**Crystals of three elements: elastic constant C13, minimum optical phonon frequency, elastic constant C11 and transverse speed of sound**

For 14 crystals of three elements I give here the elastic constant C13, minimum optical phonon frequency, elastic constant C11 and transverse speed of sound. The values come from my own calculations with PBE, run in Quantum ESPRESSO.

| crystal | C13 (GPa) | min. optical phonon at Γ (cm⁻¹) | C11 (GPa) | transverse speed of sound (km/s) |
|---|---|---|---|---|
| NaHF2 (R-3m) | 25 | 146.54 | 42.1 | 2.31 |
| GaAlSb2 (P-4m2) | 34 | 59.16 | 93.2 | 2.50 |
| SrGa2P2 (P6_3/mmc) | 29 | 50.06 | 119.0 | 3.24 |
| YGaN2 (P3m1) | 95 | 118.74 | 174.6 | 2.71 |
| Al3P2N (I-4m2) | 80 | 128.72 | 196.6 | 4.66 |
| MgGeN2 (P3m1) | 59 | 161.36 | 236.0 | 4.09 |
| YAlO3 (P3m1) | 40 | 127.61 | 253.3 | 3.11 |
| HfGeO4 (P-42_1m) | 138 | 96.13 | 261.5 | 3.75 |
| Al2NiRu (P4/mmm) | 115 | 158.17 | 280.4 | 3.82 |
| ScAlO3 (R3c) | 91 | 227.59 | 363.6 | 4.98 |
| Sc4AlN5 (I4/mmm) | 117 | -86.92 | 417.2 | 6.10 |
| MgGeN2 (R-3m) | 47 | 207.56 | 424.1 | 5.15 |
| ScAlN2 (P4/mmm) | 130 | 152.35 | 465.4 | 6.42 |
| HfTi2N3 (P-3m1) | 172 | 138.99 | 475.6 | 4.49 |

I find the highest elastic constant C13 for HfTi2N3 and the lowest for NaHF2, at 172 GPa and 25 GPa respectively. On the whole, the elastic constant C11 is higher where the elastic constant C13 is higher. Compare YGaN2 and MgGeN2 (R-3m). Although the elastic constant C13 of YGaN2 (95 GPa) is higher than that of MgGeN2 (R-3m) (47 GPa), the elastic constant C11 of YGaN2 (174.6 GPa) is lower than that of MgGeN2 (R-3m) (424.1 GPa).

Imaginary frequencies are written here with a minus sign. When the table contains one, the structure is not stable in the form shown.